Calculated Young's modulus, elastic constant C11, density of states near the Fermi level and density of crystals of space group P6_3/mmc

All values in the table are calculated. They cover the Young's modulus, elastic constant C11, density of states near the Fermi level and density of 15 crystals of space group P6_3/mmc and come from PBEsol runs in VASP.

<table>
<tr><th>crystal</th><th>Young's modulus (GPa)</th><th>C11 (GPa)</th><th>DOS within 0.2 eV of the Fermi level (states/eV per atom)</th><th>density (g/cm³)</th></tr>
<tr><td>Nb2AsC</td><td>332</td><td>359</td><td>0.361</td><td>8.071</td></tr>
<tr><td>Hf2RuC</td><td>249</td><td>346</td><td>0.616</td><td>13.251</td></tr>
<tr><td>Hf2InN</td><td>243</td><td>290</td><td>0.355</td><td>12.337</td></tr>
<tr><td>V2InN</td><td>234</td><td>282</td><td>0.774</td><td>7.481</td></tr>
<tr><td>Zr2RuN</td><td>226</td><td>339</td><td>0.405</td><td>8.356</td></tr>
<tr><td>Cu</td><td>154</td><td>257</td><td>0.306</td><td>9.291</td></tr>
<tr><td>Ti2Zn</td><td>128</td><td>188</td><td>1.683</td><td>5.748</td></tr>
<tr><td>Zr2RuB</td><td>124</td><td>184</td><td>0.854</td><td>7.650</td></tr>
<tr><td>SrCuP</td><td>122</td><td>164</td><td>0.119</td><td>5.005</td></tr>
<tr><td>Ni2Sn</td><td>120</td><td>258</td><td>0.607</td><td>9.707</td></tr>
<tr><td>Li2CuAs</td><td>99</td><td>159</td><td>0.084</td><td>4.339</td></tr>
<tr><td>BaAuP</td><td>93</td><td>134</td><td>0.153</td><td>8.165</td></tr>
<tr><td>Mg3Cd</td><td>64</td><td>80</td><td>0.334</td><td>3.643</td></tr>
<tr><td>Mg</td><td>49</td><td>63</td><td>0.431</td><td>1.787</td></tr>
<tr><td>LiAuSn</td><td>47</td><td>126</td><td>0.269</td><td>9.437</td></tr>
</table>

In most cases a crystal with a higher Young's modulus also has a higher elastic constant C11. Not every pair fits. Ti2Zn has a Young's modulus of 128 GPa and Ni2Sn one of 120 GPa, yet the elastic constant C11 of Ti2Zn (188 GPa) is lower than that of Ni2Sn (258 GPa). The 3 crystals that contain nitrogen have a mean Young's modulus of 234 GPa, against 132 GPa for the rest.